For 10 crystals of space group Pmc2_1 that contain phosphorus, the lattice parameter a and density were obtained from PET-OMat-S calculations carried out with UPET, and the results are collected in the following table. The mean atomic mass is obtained from the formula, not from the computational results.

| crystal | a (Å) | mean atomic mass (u) | density (g/cm³) |
|---|---|---|---|
| AlBPN | 3.239 | 20.7 | 2.9 |
| Ga2PN | 3.554 | 46.1 | 4.8 |
| GaInAsP | 4.129 | 72.6 | 4.8 |
| B2PN | 2.888 | 16.7 | 3.2 |
| AuPTeI | 4.084 | 120.6 | 7.1 |
| GaInP2 | 4.034 | 61.6 | 4.3 |
| Ru2AsP | 3.244 | 77.0 | 8.7 |
| AlBP2 | 3.493 | 24.9 | 2.6 |
| Al2PN | 3.498 | 24.7 | 2.7 |
| AlInP2 | 4.035 | 50.9 | 3.6 |

A higher mean atomic mass is usually accompanied by a larger lattice parameter a in this table. An exception is Ru2AsP compared with Ga2PN. Its mean atomic mass is higher: 77.0 u versus 46.1 u. Its lattice parameter a is smaller: 3.244 Å versus 3.554 Å.

Such calculations leave open whether every crystal listed can be made. Some exist only on paper.